The minimum direct gap and ionisation energy of sheets that contain titanium from calculation

The table below collects the minimum direct gap and ionisation energy of 6 sheets that contain titanium, all of which were calculated at the HSE06 level with VASP 6.6.1. All crystals were first relaxed at the PBE+D3(BJ) level, and these structures were then used throughout.

| crystal | form | minimum direct gap (eV) | ionisation energy (eV) |
|---|---|---|---|
| HfTiS4 | 3 layers | 1.04 | 6.477 |
| HfTiN2Cl2 | single layer | 2.20 | 6.993 |
| Hf3TiS8 | 2 layers | 1.44 | 6.725 |
| TiSe2 | turned 180°, Se over Se | 1.67 | 6.494 |
| Hf2TiSnS8 | single layer | 1.52 | 6.869 |
| TiBrN | single layer | 1.62 | 6.931 |

On the whole, the ionisation energy and the minimum direct gap rise together: where the ionisation energy is higher, the minimum direct gap is usually larger too. One pair that goes against it is Hf2TiSnS8 and TiSe2. Although Hf2TiSnS8 has the higher ionisation energy, 6.869 eV compared with 6.494 eV, its minimum direct gap of 1.52 eV is smaller than the 1.67 eV of TiSe2. A similar ionisation energy does not guarantee a similar minimum direct gap: HfTiS4 and TiSe2, with 6.477 eV and 6.494 eV, have minimum direct gaps of 1.04 eV and 1.67 eV.